# Table of Debye temperature, shear modulus and Grüneisen parameter for crystals of space group R-3m

Calculated values, PET-OMAD-S in UPET 0.3.1: Debye temperature, shear modulus and Grüneisen parameter for 14 crystals of space group R-3m, one row per crystal.

| crystal | elastic Debye temperature (K) | shear modulus (GPa) | Grüneisen parameter at 300 K |
|---|---|---|---|
| Lu2ZrB6 | 642 | 164.7 | 3.77 |
| SnPbSe2 | 192 | 22.2 | 2.45 |
| AgBiTe2 | 161 | 18.2 | 2.44 |
| KTlO2 | 284 | 33.3 | 1.71 |
| RbTlO2 | 249 | 29.1 | 1.68 |
| Ca2PBr | 307 | 23.1 | 1.65 |
| Ca2BrN | 397 | 38.8 | 1.53 |
| Zr2VB6 | 918 | 205.2 | 1.46 |
| MgHf2B6 | 721 | 187.6 | 1.46 |
| Li3In2 | 272 | 21.4 | 1.39 |
| K4HgP2 | 170 | 7.9 | 1.38 |
| Zr2HfB6 | 776 | 205.4 | 1.36 |
| ScTi2B6 | 1136 | 223.6 | 1.19 |
| GaCuO2 | 448 | 55.5 | 1.12 |

The shear modulus runs from 7.9 GPa for K4HgP2 up to 223.6 GPa for ScTi2B6. The Debye temperature and the shear modulus tend to rise together in this table, although a few rows break the pattern. Ca2PBr and KTlO2 do not fit the trend: Debye temperature 307 K against 284 K, yet shear modulus 23.1 GPa against 33.3 GPa, so the shear modulus of Ca2PBr is lower. Averaged over the 5 crystals that contain boron, the shear modulus is 197.3 GPa. For the rest it is 27.7 GPa.